This table holds mean nearest-neighbour distance, minimum direct gap and surface energy for 9 films that contain germanium. The values come from r2SCAN calculations in the unnamed code.

```
crystal            crystal structure    film  mean nearest-neighbour distance (Å)  minimum direct gap (eV)  surface energy (J/m²)
Ag2GeTeS2(010)                  Imm2  17.8 Å                                2.376                    0.490                  0.268
GeSn4Te4Se(11-20)                R3m   6.5 Å                                2.772                    0.794                  0.326
Si3Ge4C(11-20)                   R3m   3.7 Å                                2.157                    0.952                  0.645
MgGeN2(11-20)                   P3m1  12.8 Å                                1.855                    1.056                  1.174
Cu2GeS3(100)                    Imm2   3.7 Å                                2.178                    1.057                  0.368
CdGeN2(010)                   Pna2_1   6.9 Å                                1.902                    1.623                  1.601
MgGeP2(010)                   Pna2_1  16.3 Å                                2.350                    1.889                  0.700
HfGeO4(100)                     Cmmm   6.6 Å                                1.877                    2.346                  0.889
SiGeO4(010)                     Cmmm  15.3 Å                                1.794                    3.133                  1.283
```

- As a rule, a higher surface energy goes with a smaller mean nearest-neighbour distance in this table.
- One exception: CdGeN2(010) has a higher surface energy than MgGeN2(11-20) (1.601 J/m² against 1.174 J/m²), while its mean nearest-neighbour distance is larger (1.902 Å against 1.855 Å).
- The surface energy is highest for CdGeN2(010) (1.601 J/m²) and lowest for Ag2GeTeS2(010) (0.268 J/m²).